## Data for crystals of space group Fm-3m: net spin moments per atom

This table contains calculated net spin moments per atom for 10 crystals of space group Fm-3m. Method: PBE. Code: VASP 6.6.1. The mean atomic mass is fixed by the formula and does not depend on the calculations.

```
crystal,mean atomic mass (u),net moment per atom (μB)
Lu6Fe7Cu16,84.74,0.54
Ti6Cd16Fe7,85.40,0.42
Cs2TlMoF6,68.01,0.30
Ca2CuOsO6,42.99,0.26
V6Co7Ge16,64.84,0.26
V6Co8Ni8Ge7,60.52,0.13
Y6Mn14Fe9,62.25,0.07
RbKMn2F6,34.84,0.00
Zr6Co16Si7,58.17,0.00
Cr6Ni16Si7,49.92,0.00
```

Crystals with a larger net spin moment per atom tend to have a higher mean atomic mass. Counter to this, Ca2CuOsO6 combines a larger net spin moment per atom than Y6Mn14Fe9 (0.26 μB against 0.07 μB) with a lower mean atomic mass (42.99 u against 62.25 u).